Calculated density and effective hole mass for crystals of space group P2/c

The table below lists the density and effective hole mass of 10 crystals of space group P2/c, all calculated with r2SCAN in VASP 6.6.1.

```
crystal,density (g/cm³),hole mass (mₑ)
Ca2Mg4Se3S3,3.4,0.518
NbFeO4,5.4,1.633
NaAuTe4,6.0,0.567
TaVBi2O8,7.1,0.792
TaNbBi2O8,7.2,0.691
MnWO4,7.3,1.032
Hf2SiGeO8,7.3,2.377
TaBi2PO8,7.3,1.210
YTaO4,7.5,1.919
LuTaO4,9.7,2.005
```

There is a tendency for a larger effective hole mass to go with a higher density. It is a tendency, not a strict rule. An example that does not fit is NbFeO4, whose effective hole mass of 1.633 mₑ is larger than the 0.691 mₑ of TaNbBi2O8, while its density, at 5.4 g/cm³, is lower than the 7.2 g/cm³ of TaNbBi2O8.

The same kind of exception shows up for Hf2SiGeO8 and YTaO4. Going by effective hole mass, Hf2SiGeO8 is ahead with 2.377 mₑ to 1.919 mₑ, and still its density of 7.3 g/cm³ is lower than the 7.5 g/cm³ we get for YTaO4. Among the 5 crystals that contain tantalum, the density averages 7.8 g/cm³, while the other crystals average 5.9 g/cm³.